**Surface energy and mean nearest-neighbour distance of films that contain niobium, calculated values**

The table lists the surface energy and mean nearest-neighbour distance of 15 films that contain niobium, calculated with PET-OMat-S in UPET 0.3.1.

| crystal | crystal structure | film | surface energy (J/m²) | mean nearest-neighbour distance (Å) |
|---|---|---|---|---|
| Nb2O5(010) | Pmmn | 6.4 Å | 0.6 | 1.888 |
| YNbO4(010) | C2/c | 10.9 Å | 1.0 | 1.956 |
| NbC(001) | rock salt | 8.9 Å | 1.1 | 2.166 |
| NbSi2B(11-20) | R3m | 7.8 Å | 1.3 | 2.182 |
| TaNb2CN2(001) | Immm | 4.7 Å | 1.5 | 2.156 |
| NbMoAs2(100) | Imm2 | 6.7 Å | 1.7 | 2.571 |
| NbAl(11-20) | WC type | 8.8 Å | 1.7 | 2.773 |
| NbWSi2C4(11-20) | P3m1 | 7.8 Å | 1.8 | 1.913 |
| NbSi2(0001) | P6_222 | 10.9 Å | 1.9 | 2.570 |
| NbCr3C4(100) | C2/m | 9.6 Å | 2.1 | 1.933 |
| HfNbN2(11-20) | P-6m2 | 9.1 Å | 2.1 | 2.154 |
| Nb3Ga2(100) | P4/mbm | 6.9 Å | 2.4 | 2.627 |
| Ta2NbN3(10-10) | P-62m | 9.0 Å | 2.8 | 2.049 |
| NbWCN(11-20) | P3m1 | 7.3 Å | 3.0 | 2.113 |
| Ta2NbC3(10-10) | P-3m1 | 11.0 Å | 3.0 | 2.125 |

No clear relation between surface energy and mean nearest-neighbour distance is evident in this table.